## Sheets that contain selenium: minimum direct gap and ionisation energy

Listed here are 12 sheets that contain selenium with their minimum direct gap and ionisation energy. I obtained every value from LDA calculations run in CP2K 2026.2. The geometries come from a prior relaxation with PBE+D3(BJ).

```
crystal	form	minimum direct gap (eV)	ionisation energy (eV)
Ga3SeS2	single layer	2.09	6.1
GaSe	single layer	1.97	5.9
MoSe2	single layer	1.58	5.4
Mo2SeS3	2 layers	1.49	5.7
ZrSe2	single layer	1.03	5.7
In3TeSeS	2 layers	0.95	5.6
Sb2Se3	single layer	0.79	5.3
ZnCd3Se4	5 layers	0.76	5.8
As2Se3	4 layers	0.66	5.1
Sc4Te3Se3	2 layers	0.43	5.6
GaSbTeSe2	2 layers	0.40	5.1
BiSbTe2Se	3 layers	0.32	5.1
```

I see a general tendency for minimum direct gap and ionisation energy to increase together. The tendency does not hold for MoSe2 and ZnCd3Se4. Although MoSe2 has the larger minimum direct gap, 1.58 eV compared with 0.76 eV, its ionisation energy of 5.4 eV is lower than the 5.8 eV of ZnCd3Se4. Mean ionisation energy: 5.2 eV for the 3 crystals that contain antimony, 5.7 eV for the rest.